**Calculated lattice parameter c, band gap and static permittivity for crystals with the rutile structure**

These 8 crystals with the rutile structure are listed with their lattice parameter c, band gap and static permittivity, which we calculated with PBEsol in the unnamed plane-wave code.

| crystal | c (Å) | band gap (eV) | static relative permittivity |
|---|---|---|---|
| MgF2 | 3.062 | 6.9 | 5 |
| CaF2 | 3.541 | 6.8 | 7 |
| SiO2 | 2.678 | 5.4 | 11 |
| MgCl2 | 3.706 | 4.5 | 8 |
| ThO2 | 3.725 | 4.1 | 17 |
| MgH2 | 3.008 | 3.5 | 11 |
| MgBr2 | 3.923 | 3.1 | 10 |
| CeO2 | 3.603 | 2.1 | 26 |

Looking at band gap, the range runs from 2.1 eV for CeO2 up to 6.9 eV for MgF2. On the whole, the crystals with a larger band gap are the ones with a lower static permittivity. Compare ThO2 and MgBr2. The band gap of ThO2 is larger (4.1 eV against 3.1 eV), but its static permittivity is higher (17 against 10). Moving down the group, the band gap drops step by step: MgF2 6.9 eV, MgCl2 4.5 eV, MgBr2 3.1 eV.